The following table gives estimated Vickers hardness, longitudinal speed of sound and formation energy for 10 crystals of four elements. The values were obtained from PET-OMat-S calculations performed with UPET.

| crystal | estimated Vickers hardness (GPa) | longitudinal speed of sound (km/s) | formation energy (eV/atom) |
|---|---|---|---|
| Si3Ge2SnN8 (C2) | 16 | 8.4 | −0.45 |
| Al2Ga3Sb4P (Cm) | 5 | 4.4 | −0.18 |
| AlGaInSb3 (Cm) | 3 | 3.8 | −0.12 |
| AlGaInAs3 (Pm) | 5 | 4.6 | −0.33 |
| Al2InSb2As (I-4m2) | 4 | 4.3 | −0.20 |
| Al5GaAsP5 (Pmm2) | 7 | 7.0 | −0.57 |
| Ga3InSb2As2 (P3m1) | 4 | 4.0 | −0.19 |
| GaIn2Sb2As (Pmn2_1) | 3 | 3.7 | −0.16 |
| Al8GaInP10 (Pm) | 7 | 7.1 | −0.56 |
| Al2GaIn3Sb6 (P3m1) | 3 | 3.7 | −0.11 |

The highest formation energy in the table belongs to Al2GaIn3Sb6 (−0.11 eV/atom). The lowest belongs to Al5GaAsP5 (−0.57 eV/atom). In general, the longitudinal speed of sound is lower where the formation energy is higher, although the trend is not strict. Si3Ge2SnN8 and Al5GaAsP5 run against this tendency. The formation energy of Si3Ge2SnN8 is higher (−0.45 eV/atom against −0.57 eV/atom), yet its longitudinal speed of sound is higher (8.4 km/s against 7.0 km/s). Of the crystals listed, 6 contain antimony. Their mean formation energy is −0.16 eV/atom, while that of the others is −0.48 eV/atom.